Calculated with PBE in CP2K, the band gaps of 10 crystals that contain oxygen are collected in the table below. LDA was used beforehand to relax the crystal structures. Unlike the other columns, the mean atomic mass comes directly from the formula.

```
crystal    structure  mean atomic mass (u)  band gap (eV)
CsW2O6         Fd-3m                 66.29            0.0
CoPdO2          R-3m                 49.34            0.0
BaSrCuO3        Imm2                 56.08            0.0
WSb2O6          Aea2                 58.15            1.2
Ba2TaSbO6      Fm-3m                 67.34            1.8
ScInO3      P6_3/mmc                 41.55            2.6
Zn4WO7         F-43m                 46.45            2.8
Hf3TiO8         Amm2                 59.28            2.8
Sr2HfSnO6     P4/mmm                 56.84            3.0
Sr2ZnWO6      P2_1/c                 52.05            3.1
```

For this set of crystals, band gap and mean atomic mass vary without any clear connection. These results do not establish that all of the crystals can be made, and some exist only on paper.